# Results for point defects in crystals that contain zinc: defect formation energy and gap between filled and empty levels

This table holds the defect formation energy and gap between filled and empty levels of 18 point defects in crystals that contain zinc. All values were computed in GPAW 26.7.0 at the PBEsol level.

| crystal | crystal structure | defect | defect formation energy (eV) | gap between filled and empty levels (eV) |
|---|---|---|---|---|
| MgZnGe2O6 | R3 | O vacancy (4-fold site), cell of 39 atoms | 4.7 | 2.359 |
| Mg3ZnSiGeO8 | P3m1 | O vacancy (site 3 of 4), cell of 27 atoms | 5.9 | 2.313 |
| ZnS | R3m | S vacancy (site 3 of 4), cell of 31 atoms | 2.1 | 1.692 |
| ZnCd3S4 | P3m1 | Cd-on-Zn antisite, cell of 32 atoms | 0.1 | 1.149 |
| Zn5TeSeS3 | Imm2 | Se-on-S antisite (site 2 of 3), cell of 30 atoms | 0.3 | 1.123 |
| ZnTe | P6_3mc | Te vacancy (site 2 of 2), cell of 31 atoms | 3.1 | 1.111 |
| MgZn3O4 | P3m1 | O vacancy (site 2 of 4), cell of 31 atoms | 4.4 | 1.109 |
| ZnCdSeS | Pmc2_1 | Se-on-S antisite, cell of 32 atoms | 0.2 | 0.945 |
| MgZnCdO3 | P3m1 | Cd-on-Zn antisite, cell of 24 atoms | 1.0 | 0.876 |
| MgZnHgTe3 | P3m1 | Hg-on-Zn antisite, cell of 24 atoms | 0.4 | 0.325 |
| ZnIn2Se4 | I-4 | In vacancy (site 1 of 2), cell of 34 atoms | 3.8 | 0.140 |
| ZnSe | zinc blende | Zn interstitial, cell of 33 atoms | 4.1 | 0.050 |
| ZnSnN2 | R3m | Sn-on-Zn antisite, cell of 28 atoms | 0.7 | 0.000 |
| ZnHg4Se5 | R3m | Se vacancy (site 3 of 5), cell of 29 atoms | 1.7 | 0.000 |
| ZnCdSnO4 | Imma | Cd-on-Sn antisite, cell of 28 atoms | 4.4 | 0.000 |
| Zn6TeSe3S2 | P3m1 | Zn vacancy (site 5 of 6), cell of 35 atoms | 1.6 | 0.000 |
| Zn2HgTe2Se | P3m1 | Zn-on-Hg antisite, cell of 24 atoms | -0.8 | 0.000 |
| Zn3SeS2 | P3m1 | Zn vacancy (site 2 of 6), cell of 35 atoms | 3.6 | 0.000 |

No crystal here has a defect formation energy above that of the O vacancy in Mg3ZnSiGeO8, which is 5.9 eV, and none has one below that of the Zn-on-Hg antisite in Zn2HgTe2Se, which is -0.8 eV. Sorted by defect formation energy, the crystals show no clear pattern in their gaps between filled and empty levels. The mean defect formation energy is 4.1 eV for the 5 crystals that contain oxygen and 1.6 eV for those that do not. All defects here are neutral. Their energies refer to atoms exchanged with the pure elements.